Calculations with PET-OMat-S in UPET yielded the surface energy and mean nearest-neighbour distance of 7 films that contain manganese, which are listed below.

```
crystal,crystal structure,film,surface energy (J/m²),mean nearest-neighbour distance (Å)
Mn2Al(110),I4/mmm,9.7 Å,2.309,2.381
Mn2Fe2Co(110),C2/m,11.1 Å,2.611,2.392
Mn3Ir(0001),P6_3/mmc,4.0 Å,2.366,2.416
MnFeNiPd(110),Pmm2,4.3 Å,1.560,2.440
MnZnPd2(110),Pmmm,9.0 Å,1.166,2.642
Mn2AgPdAs2(001),P-4m2,6.5 Å,0.539,2.772
MnBi(11-20),NiAs type,6.3 Å,0.760,2.829
```

Crystals with a higher surface energy tend to have a smaller mean nearest-neighbour distance. An exception is Mn2Fe2Co(110): its surface energy (2.611 J/m²) is higher than that of Mn2Al(110) (2.309 J/m²), yet its mean nearest-neighbour distance (2.392 Å) is larger than that of Mn2Al(110) (2.381 Å).